# Calculated volume per atom, Young's modulus and bulk modulus of crystals that contain carbon

We calculated the volume per atom, Young's modulus and bulk modulus of 13 crystals that contain carbon with PET-OMat-S, using UPET. The results are collected in the table.

```
crystal      structure  volume per atom (Å³)  Young's modulus (GPa)  bulk modulus (GPa)
Co2TeC          Pmn2_1                13.489                    120              138.05
ZrHfSiC         P4/mmm                16.131                    177              150.10
Co4C             Pm-3m                10.249                    226              216.18
Nb3CrC2             Cm                13.264                    232              208.08
HfCrAlC         P6_3mc                13.886                    252              142.29
Nb4CN4            I4/m                11.807                    281              221.46
NbV2C             Cmcm                12.035                    347              247.37
LuNbC2            R-3m                12.730                    367              207.97
Hf2Ti2CrC5        R-3m                10.808                    373              231.13
TaCrC2          P4/mmm                10.275                    388              244.41
ZrHf2CN2        I4/mmm                12.133                    388              241.10
Hf3CN2            C2/m                11.966                    393              248.37
Ta2WMo3C3N3       P31m                10.416                    419              329.96
```

Crystals with a higher bulk modulus mostly have a smaller volume per atom. Compare NbV2C with Co4C. The bulk modulus of NbV2C is higher (247.37 GPa against 216.18 GPa), while its volume per atom is larger (12.035 Å³ against 10.249 Å³), contrary to the tendency. The volume per atom ranges from 10.249 Å³ for Co4C to 16.131 Å³ for ZrHfSiC.